## Band gap, electron affinity and layer spacing of sheets that contain gallium

The table below holds calculated values of band gap, electron affinity and layer spacing for 10 sheets that contain gallium. All of them come from PBE+D3(BJ) runs in GPAW 26.7.0.

| crystal | form | band gap (eV) | electron affinity (eV) | layer spacing (Å) |
|---|---|---|---|---|
| GaSe | parallel, Se over Se | 1.7 | 3.93 | 8.6170 |
| GaTe | turned 180°, Te over Ga | 0.8 | 4.06 | 8.3657 |
| Ga3TeSe2 | 2 layers | 1.2 | 3.96 | 8.1247 |
| GaInSeS | turned 180°, Se over a hollow | 1.2 | 4.67 | 8.0097 |
| Ga4TeSe2S | 2 layers | 1.4 | 3.87 | 7.8509 |
| Ga3SeS2 | 3 layers | 1.5 | 4.05 | 7.8079 |
| GaS | turned 180°, S over a hollow | 2.1 | 3.88 | 7.7082 |
| Ga2Te2ICl | 2 layers | 1.6 | 4.06 | 7.2945 |
| AlGaCl6 | 2 layers | 3.8 | 4.04 | 5.9283 |
| LiGaCl4 | 2 layers | 3.2 | 4.54 | 5.8413 |

The layer spacing and the band gap largely move in opposite directions. Compare GaSe with GaInSeS: GaSe has the larger layer spacing (8.6170 Å versus 8.0097 Å) but the larger band gap (1.7 eV versus 1.2 eV). Averaged over the 3 crystals that contain chlorine, the band gap is 2.9 eV. The remaining crystals average 1.4 eV.